# Estimated Vickers hardness, maximum zone-centre phonon frequency without LO shift, bulk modulus and formation energy for a set of crystals that contain arsenic

For 10 crystals that contain arsenic, the estimated Vickers hardness, maximum zone-centre phonon frequency without LO shift, bulk modulus and formation energy were calculated with SevenNet-l3i5 using SevenNet. The results are given below. Calculations of this kind say nothing about whether each of these crystals can be prepared. Several are hypothetical.

| crystal | estimated Vickers hardness (GPa) | max. phonon at Γ, no LO shift (cm⁻¹) | bulk modulus (GPa) | formation energy (eV/atom) |
|---|---|---|---|---|
| Al5AsP4 (Imm2) | 6 | 407.46 | 83 | -0.6174 |
| Al4As3P (Pmm2) | 5 | 406.78 | 72 | -0.5410 |
| Ga5AsP4 (Imm2) | 6 | 328.03 | 70 | -0.4041 |
| Al3BAs2P2 (Pmm2) | 6 | 618.20 | 76 | -0.3521 |
| Ga4InAs5 (I-4m2) | 4 | 238.73 | 57 | -0.3177 |
| In3As2P (Imm2) | 4 | 306.57 | 50 | -0.2408 |
| InAs (wurtzite) | 3 | 201.88 | 50 | -0.2387 |
| In6As5P (P3m1) | 3 | 310.77 | 50 | -0.2299 |
| AlGa2Sb2As (P3m1) | 3 | 316.48 | 42 | -0.2032 |
| GaInAsN (P3m1) | 4 | 399.39 | 66 | -0.0664 |

Of the crystals listed, Al5AsP4 has the highest bulk modulus (83 GPa) and AlGa2Sb2As the lowest bulk modulus (42 GPa). The bulk modulus is mostly higher where the estimated Vickers hardness is higher, though not in every case. Ga5AsP4 and Al4As3P run against this tendency: Ga5AsP4 has the higher estimated Vickers hardness (6 GPa against 5 GPa), yet its bulk modulus is lower (70 GPa against 72 GPa). Averaged over the 5 crystals that contain indium, the bulk modulus is 55 GPa, against 69 GPa for the rest.